Formation energy, band gap and lattice parameter a of crystals of space group Fm-3m that contain antimony

This section reports calculated formation energy, band gap and lattice parameter a for 10 crystals of space group Fm-3m that contain antimony. All values come from PBE calculations carried out in the unnamed code.

```
crystal    formation energy (eV/atom)  band gap (eV)  a (Å)
Ni3Sb                         -0.0887           0.00  5.936
AlFe6SbN2                     -0.0651           0.00  7.701
ScMn2SbO6                     -1.4854           0.70  7.969
ScZn2SbO6                     -1.3325           0.00  7.969
ScCd2SbO6                     -1.5617           0.00  8.034
ScHg2SbO6                     -1.2332           0.00  8.092
Ba2SbPO6                      -2.0574           1.86  8.147
Ba2ScSbO6                     -2.6523           3.24  8.290
Ba2LuSbO6                     -2.6458           3.27  8.442
Ba2LaSbO6                     -2.5772           3.91  8.733
```

Averaged over the 4 crystals that contain barium, the band gap is 3.07 eV. For the remaining crystals the average is 0.12 eV. Taken as a whole, the table suggests that a lower formation energy usually accompanies a larger band gap. One departure from the trend involves Ba2LaSbO6 and Ba2ScSbO6. The band gap is 3.91 eV for Ba2LaSbO6 and 3.24 eV for Ba2ScSbO6, whereas the formation energy is -2.5772 eV/atom and -2.6523 eV/atom respectively, so the formation energy of Ba2LaSbO6 is higher despite its larger band gap.